## The change in volume per atom and distance to the site's neighbours of selected point defects in crystals that contain germanium, as calculated

This data set lists the change in volume per atom and distance to the site's neighbours of 18 point defects in crystals that contain germanium, all calculated with PBEsol in GPAW.

```
crystal     crystal structure                      defect  change in volume (%)  mean distance to neighbours (Å)
Pd2SiGe                Pmc2_1                      25% Bi                 5.238                             2.80
Si2GeSn                   R3m  Bi-doped, cell of 28 atoms                 0.696                             2.68
Ge2BiSbTe5                 Cm  Pb-doped, cell of 36 atoms                 0.302                             3.14
SiGeN2O                    Cc   H-doped, cell of 30 atoms                 1.622                             1.78
Ge2SiN4                    P1  Al-doped, cell of 28 atoms                 0.265                             1.86
GeSn                       Pm                       25% P                −2.177                             2.52
RuGe                CsCl type  Au-doped, cell of 32 atoms                 1.719                             2.70
Si3Ge5Sn2                 R3m   B-doped, cell of 30 atoms                −3.344                             2.16
Ti2GeC               P6_3/mmc                    12.5% Si                 3.305                             2.30
Ge3C2S2                    P3  As-doped, cell of 28 atoms                −0.161                             2.38
Ge3C                     P3m1  Bi-doped, cell of 32 atoms                 1.387                             2.72
SiGe2Sn                   R3m  Ga-doped, cell of 32 atoms                −1.651                             2.48
NbGeSb                 P4/nmm  As-doped, cell of 24 atoms                −1.252                             2.99
Si3Ge2                   C2/m                    16.7% Co               −13.933                             2.34
SnGeSiC                   R3m  Bi-doped, cell of 28 atoms                 1.862                             2.47
Ge6Te5S                    P1  Cu-doped, cell of 24 atoms                −3.193                             2.86
CaGe2                  P6_3mc  In-doped, cell of 24 atoms                 1.613                             2.64
Si13Ge                     Cm   B-doped, cell of 28 atoms                −3.323                             2.06
```

In this table, the change in volume per atom and the distance to the site's neighbours show no clear relation to each other. H-doped SiGeN2O and In-doped CaGe2 have nearly the same change in volume per atom, 1.622 % and 1.613 %, but clearly different distances to the site's neighbours, 1.78 Å and 2.64 Å. Among the crystals listed, the largest change in volume per atom belongs to Pd2SiGe with 25% Bi (5.238 %) and the smallest change in volume per atom to Si3Ge2 with 16.7% Co (−13.933 %).